# Results for crystals that contain nickel: maximum atomic spin moment and degree of spin polarisation near the Fermi level

For 9 crystals that contain nickel, I calculated the maximum atomic spin moment and degree of spin polarisation near the Fermi level with AM05 in VASP, and the results are in the table below. These calculations start from structures that had already been relaxed with PBEsol. The mean atomic mass in the table is not a calculated result. It follows directly from the formula.

```json
[
  {"crystal": "Al5CoNi", "structure": "R3m", "mean atomic mass (u)": 36, "max. spin moment of an atom (μB)": 0.6, "degree of spin polarisation (%)": 9.14},
  {"crystal": "CoNiB", "structure": "Ima2", "mean atomic mass (u)": 43, "max. spin moment of an atom (μB)": 0.3, "degree of spin polarisation (%)": 26.70},
  {"crystal": "MnNi2Si", "structure": "Heusler", "mean atomic mass (u)": 50, "max. spin moment of an atom (μB)": 3.2, "degree of spin polarisation (%)": 30.53},
  {"crystal": "FeNi", "structure": "P4/mmm", "mean atomic mass (u)": 57, "max. spin moment of an atom (μB)": 2.6, "degree of spin polarisation (%)": 40.58},
  {"crystal": "Fe4CoNi5", "structure": "P4/mmm", "mean atomic mass (u)": 58, "max. spin moment of an atom (μB)": 2.5, "degree of spin polarisation (%)": 42.75},
  {"crystal": "FeNi2Pt", "structure": "Pmma", "mean atomic mass (u)": 92, "max. spin moment of an atom (μB)": 3.0, "degree of spin polarisation (%)": 56.78},
  {"crystal": "Co3Ni4Cu3", "structure": "P3m1", "mean atomic mass (u)": 60, "max. spin moment of an atom (μB)": 1.7, "degree of spin polarisation (%)": 57.33},
  {"crystal": "CoNi2Pd2", "structure": "R3m", "mean atomic mass (u)": 78, "max. spin moment of an atom (μB)": 1.8, "degree of spin polarisation (%)": 72.12},
  {"crystal": "CoNi", "structure": "CsCl type", "mean atomic mass (u)": 59, "max. spin moment of an atom (μB)": 1.7, "degree of spin polarisation (%)": 80.15}
]
```

Where the degree of spin polarisation near the Fermi level is higher, the mean atomic mass tends to be higher too. Against this, CoNi has a higher degree of spin polarisation near the Fermi level than FeNi2Pt (80.15 % against 56.78 %), while its mean atomic mass is lower: 59 u against 92 u. The highest degree of spin polarisation near the Fermi level belongs to CoNi (80.15 %), while Al5CoNi has the lowest (9.14 %).